**Computed Debye temperature, lattice parameter a and Poisson's ratio of crystals of the CsCl type**

I ran r2SCAN calculations in VASP for 18 crystals of the CsCl type, and the table gives the resulting Debye temperature, lattice parameter a and Poisson's ratio.

| crystal | elastic Debye temperature (K) | a (Å) | Poisson's ratio |
|---|---|---|---|
| CoSn | 173.65 | 3.14 | 0.44 |
| HfPt | 187.15 | 3.31 | 0.41 |
| SnTe | 125.98 | 3.89 | 0.40 |
| TaNb | 259.70 | 3.30 | 0.38 |
| VMo | 381.26 | 3.06 | 0.38 |
| YRh | 266.55 | 3.42 | 0.36 |
| VRu | 430.49 | 2.99 | 0.35 |
| InI | 113.99 | 4.22 | 0.34 |
| YAu | 219.02 | 3.59 | 0.33 |
| LuRu | 269.29 | 3.32 | 0.32 |
| LaCd | 178.97 | 3.93 | 0.32 |
| ScNi | 396.73 | 3.15 | 0.32 |
| ScCu | 367.68 | 3.24 | 0.30 |
| TiRu | 507.51 | 3.07 | 0.28 |
| SrHg | 158.69 | 3.97 | 0.27 |
| BaHg | 138.09 | 4.16 | 0.27 |
| CaHg | 197.06 | 3.76 | 0.26 |
| CsI | 117.82 | 4.61 | 0.25 |

There is a general tendency for the Debye temperature to be lower in crystals whose lattice parameter a is larger, with some departures. One departure from the trend: YRh has a larger lattice parameter a than CoSn (3.42 Å versus 3.14 Å), while its Debye temperature is higher (266.55 K versus 173.65 K).